# Table of elastic constant C12 and formation energy for crystals of space group P31m

The table lists elastic constant C12 and formation energy for 7 crystals of space group P31m. I calculated every value with PET-OMAD-S, running UPET 0.3.1.

| crystal | C12 (GPa) | formation energy (eV/atom) |
|---|---|---|
| Ca6Bi3Br2Cl | 17.6 | -1.3356 |
| Zn6Te2SeS3 | 45.0 | -0.6034 |
| Ti5NbC3 | 71.1 | -0.6930 |
| Ca3Zn2CdSe3S3 | 39.5 | -1.2294 |
| Mg5ZnTe6 | 30.2 | -0.7503 |
| GaIn5N6 | 108.7 | -0.1018 |
| AlGa2In3P6 | 51.1 | -0.2956 |

There is a tendency for a higher elastic constant C12 to come with a higher formation energy. Compare Ti5NbC3 with Zn6Te2SeS3. The elastic constant C12 of Ti5NbC3 is higher (71.1 GPa against 45.0 GPa), and still its formation energy of -0.6930 eV/atom is lower than that of Zn6Te2SeS3, which is -0.6034 eV/atom. The highest elastic constant C12 belongs to GaIn5N6 (108.7 GPa), while Ca6Bi3Br2Cl has the lowest (17.6 GPa).